Here is what I got for 7 films with (010) faces. The table lists their work function and mean nearest-neighbour distance, all calculated with PBEsol in VASP.

| crystal | crystal structure | film | work function (eV) | mean nearest-neighbour distance (Å) |
|---|---|---|---|---|
| NiSi(010) | – | 8 Å, Ni at the surface | 4.93 | 2.304 |
| Al3Ni(010) | P2_1/m | 8.6 Å | 4.28 | 2.442 |
| MgCd3O4(010) | Amm2 | 4.3 Å | 5.37 | 2.052 |
| Zr2GaBi(010) | Amm2 | 3.9 Å | 4.04 | 2.776 |
| Si3GeC2(010) | Cc | 10.1 Å | 4.83 | 1.947 |
| TiTaGe2(010) | Amm2 | 6.0 Å | 3.89 | 2.602 |
| WMo(010) | Cmmm | 8.9 Å | 4.79 | 2.655 |

The mean nearest-neighbour distance and the work function run against each other fairly well: a larger mean nearest-neighbour distance mostly means a smaller work function, with some exceptions. I'd point to NiSi(010) and Si3GeC2(010) as one exception. The mean nearest-neighbour distance is 2.304 Å for NiSi(010) and 1.947 Å for Si3GeC2(010), while the work function is 4.93 eV for NiSi(010) and 4.83 eV for Si3GeC2(010), so the work function of NiSi(010) is larger despite its larger mean nearest-neighbour distance. MgCd3O4(010) has the largest work function in the table at 5.37 eV, and TiTaGe2(010) has the smallest work function at 3.89 eV.